Crystals of space group P2_1 that contain germanium: volume per atom, lattice parameter b and lattice parameter c

The numbers below are calculated, not measured. They give volume per atom, lattice parameter b and lattice parameter c for 13 crystals of space group P2_1 that contain germanium, from PBE runs in CP2K 2026.2.

| crystal | volume per atom (Å³) | b (Å) | c (Å) |
|---|---|---|---|
| Co2SiGe | 11.69 | 4.532 | 4.5509 |
| CoNiSiGe | 12.09 | 4.591 | 4.6093 |
| Ni2SiGe | 12.52 | 4.544 | 4.7370 |
| NiRuSiGe | 13.13 | 4.688 | 4.7809 |
| NiRuGe2 | 14.02 | 4.857 | 4.8387 |
| Ru2SiGe | 14.11 | 4.834 | 4.8433 |
| CoIrGe2 | 14.37 | 4.869 | 4.8438 |
| PdIrGe2 | 15.62 | 5.008 | 5.0138 |
| PdMoGe2 | 16.02 | 4.938 | 5.1739 |
| PdPtGe2 | 16.66 | 5.018 | 5.2170 |
| Pd2SiGe | 15.93 | 4.754 | 5.3920 |
| SiGeN2O | 13.16 | 5.022 | 5.4268 |
| Ni4Si3Ge | 12.69 | 5.703 | 6.7325 |

If you sort by lattice parameter c, the lattice parameter b mostly rises along with it. A larger lattice parameter c tends to mean a larger lattice parameter b. CoIrGe2 and Pd2SiGe are a counterexample. With 5.3920 Å against 4.8438 Å, Pd2SiGe has the larger lattice parameter c. But its lattice parameter b is smaller: 4.754 Å, against 4.869 Å for CoIrGe2. Of these crystals, 3 contain cobalt. Their mean lattice parameter c is 4.6680 Å, against 5.2156 Å for the rest. Co2SiGe has the smallest lattice parameter c here, 4.5509 Å. At the other end is Ni4Si3Ge, with 6.7325 Å.

The calculations say nothing about whether each crystal can be made. Some of them exist only on paper.